This table holds calculated values of the electron affinity, band gap and mean nearest-neighbour distance for 17 films that contain selenium. All calculations used PBE and were run in Quantum ESPRESSO.

```
crystal,crystal structure,film,electron affinity (eV),band gap (eV),mean nearest-neighbour distance (Å)
Sr2SeS(110),P4/mmm,6.2 Å,1.9,2.669,3.01
Pb6SeS5(10-10),P-3m1,7.4 Å,4.1,0.999,2.75
Cd4Te3Se(010),Cm,9.2 Å,4.0,1.471,2.74
Cd2TeSe(11-20),P3m1,4.5 Å,3.6,2.144,2.65
CdSe(110),zinc blende,8.8 Å,4.4,1.326,2.63
KAg3Se2(110),C2/m,4.2 Å,2.6,2.111,2.62
Cd3TeSeS(100),Imm2,8.9 Å,4.3,1.142,2.62
Cd4Se3S(010),Cm,10.8 Å,4.4,1.402,2.59
CdHgSeS(11-20),–,"8 Å, Se at the surface",4.5,1.000,2.54
In2Se3(100),Imm2,6.2 Å,4.3,1.407,2.54
In2SeS(100),Pmn2_1,8.2 Å,4.4,1.306,2.54
Cd3Se2S(100),Imm2,4.3 Å,3.9,1.933,2.53
ZnCdSe2(11-20),P3m1,6.3 Å,4.0,1.881,2.49
LaCuSeO(100),P4/nmm,8.1 Å,2.2,1.400,2.35
Zn2SeS(11-20),P3m1,7.9 Å,3.7,2.332,2.33
Lu2Sc2SeO5(001),–,"12 Å, Se at the surface",4.4,0.531,2.17
Si5Se2O8(001),–,"9 Å, Se at the surface",4.0,2.426,1.69
```

As a rule, the electron affinity tends to be smaller where the band gap is larger. An example that does not fit is Si5Se2O8(001), whose band gap (2.426 eV) is larger than that of LaCuSeO(100) (1.400 eV), although its electron affinity (4.0 eV) is larger than that of LaCuSeO(100) (2.2 eV).

Cd4Se3S(010) and Pb6SeS5(10-10) are another exception. Cd4Se3S(010) has the larger band gap (1.402 eV against 0.999 eV), yet its electron affinity is larger than that of Pb6SeS5(10-10) (4.4 eV against 4.1 eV). The band gap barely separates In2Se3(100) and LaCuSeO(100), at 1.407 eV and 1.400 eV. The electron affinity does: 4.3 eV against 2.2 eV. Sr2SeS(110) has the largest band gap in the table, 2.669 eV, and Lu2Sc2SeO5(001) the smallest, 0.531 eV.